# Computed formation energy, minimum direct gap and mean nearest-neighbour distance for crystals that contain aluminium

The formation energy, minimum direct gap and mean nearest-neighbour distance given here for 8 crystals that contain aluminium are results of PBEsol calculations run in SIESTA 5.4.2. The mean atomic mass is fixed by the formula of each crystal.

| crystal | formation energy (eV/atom) | mean atomic mass (u) | minimum direct gap (eV) | mean nearest-neighbour distance (Å) |
|---|---|---|---|---|
| LiTi2AlO6 (P4/mmm) | -2.52 | 23 | 1.0 | 2.02 |
| YAl3N4 (Pm) | -1.57 | 28 | 3.0 | 1.92 |
| Mg2TaAlO6 (Fm-3m) | -2.66 | 35 | 1.6 | 2.02 |
| AlIn2N3 (P6_3mc) | -0.56 | 50 | 0.5 | 2.03 |
| Mg2AlAgSe4 (I-42m) | -0.90 | 62 | 1.8 | 2.48 |
| AlAuS2 (I-42d) | -0.60 | 72 | 1.0 | 2.33 |
| LaAlAu2O4 (C2/m) | -1.95 | 78 | 1.5 | 2.01 |
| AlAuTe2 (I-42d) | -0.15 | 120 | 0.3 | 2.67 |

A higher formation energy mostly goes with a larger mean nearest-neighbour distance in this table. YAl3N4 and Mg2TaAlO6 are one exception to this tendency: YAl3N4 has the higher formation energy (-1.57 eV/atom against -2.66 eV/atom), yet its mean nearest-neighbour distance is smaller (1.92 Å against 2.02 Å). Among these crystals, the mean nearest-neighbour distance is largest for AlAuTe2 (2.67 Å) and smallest for YAl3N4 (1.92 Å). A calculated result does not prove that a crystal can be made. Some of the crystals in this set exist only on paper.